Logged here are 11 films with (001) faces that contain sulfur with their electron affinity, ionisation energy and band gap, computed at the PBE level using CP2K 2026.2. Before these calculations, all structures were relaxed with PBEsol.

```
crystal           crystal structure                     film  electron affinity (eV)  ionisation energy (eV)  band gap (eV)
Ir2SbAsS2(001)                 P2_1                    5.9 Å                     4.4                    4.87           0.43
PdSeS(001)                   P2_1/c                    5.8 Å                     4.6                    5.19           0.57
PdPtSe2S2(001)               P2_1/c                    5.6 Å                     4.5                    5.17           0.71
TaInSe2S2(001)               P2_1/c                    6.3 Å                     4.9                    5.72           0.84
ZrS2(001)                    P2_1/c                    9.3 Å                     4.4                    5.44           1.08
SnS2(001)                     Fd-3m                    5.2 Å                     4.6                    5.91           1.27
Zr5Si5S4O16(001)                  –   13 Å, S at the surface                     4.5                    5.89           1.35
Na2S(001)                      Pnma                   16.6 Å                     2.0                    3.96           1.95
Na3PS4(001)                       –   14 Å, S at the surface                     3.4                    5.81           2.44
Hf2SO3(001)                       –   10 Å, S at the surface                     4.4                    7.15           2.72
MgS(001)                          –  10 Å, Mg at the surface                     3.1                    5.94           2.84
```

By and large, the ionisation energy rises with the band gap. Crystals whose band gap is larger tend to have an ionisation energy that is higher. Na2S(001) goes against this: its band gap is larger than that of TaInSe2S2(001) (1.95 eV against 0.84 eV), yet its ionisation energy is lower (3.96 eV against 5.72 eV).